The volume per atom, formation energy and net spin moment per atom of crystals of space group Fdd2

The table lists the volume per atom, formation energy and net spin moment per atom of 8 crystals of space group Fdd2. The values were calculated with PBE+U in VASP.

<table>
<tr><th>crystal</th><th>volume per atom (Å³)</th><th>formation energy (eV/atom)</th><th>net moment per atom (μB)</th></tr>
<tr><td>Sr2GdSb2As2</td><td>30.2</td><td>-0.86</td><td>0.000</td></tr>
<tr><td>Rb2KCo2O4</td><td>17.0</td><td>-1.42</td><td>0.111</td></tr>
<tr><td>V2CdAs2O10</td><td>12.4</td><td>-1.97</td><td>0.133</td></tr>
<tr><td>Cs2CoC2O6</td><td>18.9</td><td>-1.94</td><td>0.000</td></tr>
<tr><td>SrCrOF4</td><td>13.8</td><td>-3.16</td><td>0.286</td></tr>
<tr><td>KTi2VF10</td><td>15.7</td><td>-3.53</td><td>0.286</td></tr>
<tr><td>Mn2Fe2O7</td><td>13.1</td><td>-1.55</td><td>0.000</td></tr>
<tr><td>Li2FeGe2O6</td><td>12.9</td><td>-2.14</td><td>0.364</td></tr>
</table>

The table shows a tendency. The higher the formation energy, the smaller the net spin moment per atom, in most cases. Rb2KCo2O4 and Cs2CoC2O6 are an exception. Rb2KCo2O4 has the higher formation energy (-1.42 eV/atom against -1.94 eV/atom). Yet its net spin moment per atom is larger, at 0.111 μB against 0.000 μB. Calculations of this kind do not show whether all of these crystals can be made. Some of them exist only on paper.